Calculations with r2SCAN in GPAW yielded the lattice parameter a and band gap of 11 crystals of space group R-3c that contain oxygen, which are listed below. The mean atomic mass listed in the table follows from the composition and requires no calculation.

| crystal | a (Å) | band gap (eV) | mean atomic mass (u) |
|---|---|---|---|
| CdPbO3 | 5.868 | 0.00 | 74 |
| CaGeO3 | 5.560 | 3.51 | 32 |
| LaCuO3 | 5.508 | 0.00 | 50 |
| LaNiO3 | 5.435 | 0.00 | 49 |
| CaSiO3 | 5.414 | 4.37 | 23 |
| LiBiO3 | 5.380 | 1.12 | 53 |
| YAlO3 | 5.268 | 5.65 | 33 |
| V2O3 | 4.994 | 0.00 | 30 |
| FeCO3 | 4.707 | 0.00 | 23 |
| ZnCO3 | 4.650 | 4.38 | 25 |
| MgCO3 | 4.641 | 5.78 | 17 |

Crystals with a larger lattice parameter a tend to have a higher mean atomic mass as well. Not all crystals follow this pattern. The lattice parameter a is larger for CaGeO3 (5.560 Å) than for LiBiO3 (5.380 Å), whereas the mean atomic mass of CaGeO3 (32 u) is lower than that of LiBiO3 (53 u). A further exception is found for CaSiO3 and V2O3. Although CaSiO3 has the larger lattice parameter a (5.414 Å against 4.994 Å), its mean atomic mass is lower than that of V2O3 (23 u against 30 u). Despite a similar lattice parameter a, 5.435 Å for LaNiO3 and 5.414 Å for CaSiO3, the two crystals differ considerably in mean atomic mass: 49 u and 23 u. The lattice parameter a is largest for CdPbO3 (5.868 Å) and smallest for MgCO3 (4.641 Å).